Table of effective electron mass and minimum direct gap for sheets that contain tellurium

The table lists the effective electron mass and minimum direct gap of 6 sheets that contain tellurium, calculated with LDA in SIESTA. The geometries come from an earlier relaxation with PBE+D3(BJ).

| crystal | form | electron mass (mₑ) | minimum direct gap (eV) |
|---|---|---|---|
| VReTeS3 | single layer | 0.54 | 1.036 |
| Sb2Te2Se | 2 layers | 0.09 | 0.444 |
| Sb4Te3S3 | single layer | 0.14 | 1.009 |
| Bi2Te3 | 2 layers | 0.08 | 0.600 |
| In4TeSeS2 | 2 layers | 0.16 | 1.055 |
| InTe | 2 layers | 0.11 | 0.945 |

The largest effective electron mass in the table belongs to VReTeS3, the smallest effective electron mass to Bi2Te3. A larger minimum direct gap is, for the most part, accompanied by a larger effective electron mass. Bi2Te3 and Sb2Te2Se depart from this pattern. The minimum direct gap is larger for Bi2Te3 (0.600 eV) than for Sb2Te2Se (0.444 eV), yet the effective electron mass of Bi2Te3, at 0.08 mₑ, is smaller than the 0.09 mₑ found for Sb2Te2Se. VReTeS3 and In4TeSeS2 have nearly the same minimum direct gap, 1.036 eV and 1.055 eV, but clearly different effective electron mass: 0.54 mₑ against 0.16 mₑ.